This file holds longitudinal speed of sound and minimum optical phonon frequency for 10 crystals that contain phosphorus. The values come from PET-OMat-S+D3(BJ) calculations run in UPET 0.3.1.

```
crystal            longitudinal speed of sound (km/s)  min. optical phonon at Γ (cm⁻¹)
BaNb2P2O11 (R-3m)                                 6.1                             -102
Rb4CdAsP (R3m)                                    2.6                               31
In4B3P7 (Cm)                                      5.9                               40
Sr2P2CCl2 (C2/m)                                  3.9                               45
In5As4P (Cm)                                      4.1                               46
AlGa2SbP2 (Cm)                                    5.4                               70
MgCdGe2P4 (I-4)                                   5.5                               75
Al7Sb3As3P (P1)                                   5.4                               76
KCdP (P4/nmm)                                     3.8                               91
Al3AsP2 (Imm2)                                    7.0                              103
```

- Among these crystals, the minimum optical phonon frequency of Al3AsP2 is highest, at 103 cm⁻¹. The minimum optical phonon frequency of BaNb2P2O11 is lowest, at -102 cm⁻¹.
- The longitudinal speed of sound does not follow the minimum optical phonon frequency in any clear way in these data.
- Mean minimum optical phonon frequency: 83 cm⁻¹ for the 3 crystals that contain aluminium, 32 cm⁻¹ for the others.

In the phonon table, imaginary frequencies have a minus sign. Any structure with such a frequency is not stable in this form. These calculations do not show whether all of these crystals can be made. Some exist only on paper.